Band gaps calculated for crystals that contain yttrium

Using VASP 6.6.1 with SCAN, we computed the band gaps of 10 crystals that contain yttrium, and the table reports the results. The calculations start from structures that had been relaxed with r2SCAN. Unlike the other columns, the mean atomic mass is fixed by the formula and was not calculated.

| crystal | mean atomic mass (u) | band gap (eV) |
|---|---|---|
| YAl5N6 (C2/m) | 25.7 | 2.4 |
| YSc2Al3N6 (Cm) | 28.7 | 1.4 |
| LaYAl2O6 (P4/mmm) | 37.8 | 3.7 |
| YScN2 (C2) | 40.5 | 0.5 |
| YScAlInN4 (Cm) | 41.5 | 1.9 |
| Y2O3 (Pn-3m) | 45.2 | 0.0 |
| Y6ScInN8 (P2/m) | 50.3 | 0.9 |
| Y3InPN3 (P4/mmm) | 56.8 | 0.0 |
| Y2Pb2O7 (Fd-3m) | 64.0 | 0.0 |
| YNi3 (R-3m) | 66.2 | 0.0 |

Crystals with a larger band gap tend to have a lower mean atomic mass, although the trend is not strict. Compared with YAl5N6, LaYAl2O6 has a larger band gap (3.7 eV versus 2.4 eV) but a mean atomic mass that is higher (37.8 u versus 25.7 u), contrary to the general tendency. Taking only the 4 crystals that contain aluminium, the mean band gap comes to 2.4 eV. Over all other entries it is 0.2 eV.